Below are 6 crystals that contain gallium. Their band gaps come from calculations with MS-B86bl in VASP. Before these calculations, the structures had been relaxed with a different method, HSE06. Unlike the other columns, the mean atomic mass is not calculated. It is taken from the formula.

\begin{tabular}{lrrr}
\hline
crystal & structure & band gap (eV) & mean atomic mass (u) \\
\hline
Ga2AsP & P2\_1/m & 0.693 & 61.3 \\
AlGa3As2P2 & P-1 & 0.711 & 56.0 \\
Al5Ga3As4P4 & Cm & 0.739 & 48.0 \\
Al3GaAs2P2 & P-1 & 0.747 & 45.3 \\
Sc3Al4GaN8 & Cm & 3.402 & 26.5 \\
GaSiO3 & P-31m & 4.243 & 29.2 \\
\hline
\end{tabular}

There is a trend in the table. Crystals with a larger band gap tend to have a lower mean atomic mass. An exception is GaSiO3. Its band gap is larger than that of Sc3Al4GaN8, at 4.243 eV against 3.402 eV. Its mean atomic mass is higher, though, at 29.2 u against 26.5 u. In the table, the band gap ranges from 0.693 eV for Ga2AsP to 4.243 eV for GaSiO3. So GaSiO3 has the largest band gap and Ga2AsP the smallest band gap. We cannot tell from these calculations whether every crystal here can be made. Some are only on paper.